# Properties of point defects in crystals that contain boron: distance to the site's neighbours and density of states near the Fermi level

The table below lists the distance to the site's neighbours and density of states near the Fermi level of 11 point defects in crystals that contain boron, calculated with PBE in VASP 6.6.1.

| crystal | crystal structure | defect | mean distance to neighbours (Å) | DOS within 0.4 eV of the Fermi level (states/eV per atom) |
|---|---|---|---|---|
| MgB2 | P6/mmm | Cd-doped, cell of 24 atoms | 2.560 | 0.2 |
| WB2 | P6_3/mmc | C-doped, cell of 48 atoms | 1.689 | 0.3 |
| B2AsN | C2/m | 25% C | 1.558 | 0.2 |
| B13C2 | R-3m | Se-doped, cell of 30 atoms | 1.863 | 0.1 |
| Nb3B2 | P4/mbm | Cr-doped, cell of 30 atoms | 2.424 | 0.3 |
| CrMoB4 | R-3m | 12.5% P | 1.925 | 0.5 |
| Be2B | antifluorite | Si-doped, cell of 48 atoms | 2.001 | 0.3 |
| NbW3B4 | Amm2 | N-doped, cell of 24 atoms | 2.028 | 0.4 |
| LiBC5 | Amm2 | 25% Ni | 2.381 | 0.1 |
| LaRu3B2 | P6/mmm | Cl-doped, cell of 36 atoms | 2.356 | 0.7 |
| Ta5B6 | Cmmm | 16.7% N | 2.153 | 0.3 |

Within this set, the distance to the site's neighbours does not follow the density of states near the Fermi level in any recognizable way. The largest distance to the site's neighbours belongs to Cd-doped MgB2 (2.560 Å), the smallest to B2AsN with 25% C (1.558 Å).